The table gives calculated change in volume per atom and distance to the site's neighbours for 10 point defects in crystals that contain phosphorus. The calculations were done in tblite at the GFN1-xTB level.

```
crystal      crystal structure                                                               defect  change in volume (%)  mean distance to neighbours (Å)
In3AsP2                   P3m1                                                               25% Se                   3.6                           2.7053
In6AsP5                     Cm                                           Se-doped, cell of 24 atoms                   1.8                           2.6900
Al2Ga2As3P               P-4m2  Pb-doped, +0.5% biaxial strain in the (001) plane, cell of 32 atoms                   1.8                           2.7900
Al4AsP3                    R3m                                           In-doped, cell of 32 atoms                   1.4                           2.6149
Al3In5AsP7                  Cm                                                               10% Pb                   1.2                           2.6944
GaP                        R3m  Sn-doped, +1.6% biaxial strain in the (111) plane, cell of 32 atoms                   1.0                           2.6133
Ga5In2As2P5                R3m                                            S-doped, cell of 42 atoms                   0.7                           2.4889
GaAlP2                     R3m                                                             14.3% Si                   0.6                           2.2980
AlGa3As2P2                  Pm                    8.33% Si, +1.6% biaxial strain in the (001) plane                   0.0                           2.3162
AlIn4As2P3                 R3m                                                              11.1% C                  -2.4                           2.2028
```

The distance to the site's neighbours ranges from 2.2028 Å for AlIn4As2P3 with 11.1% C up to 2.7900 Å for Pb-doped Al2Ga2As3P. Crystals with a larger distance to the site's neighbours mostly also have a larger change in volume per atom. This does not hold for Pb-doped Al2Ga2As3P and In3AsP2 with 25% Se, though: the distance to the site's neighbours of Pb-doped Al2Ga2As3P is larger (2.7900 Å compared with 2.7053 Å), yet its change in volume per atom is smaller than that of In3AsP2 with 25% Se (1.8 % compared with 3.6 %).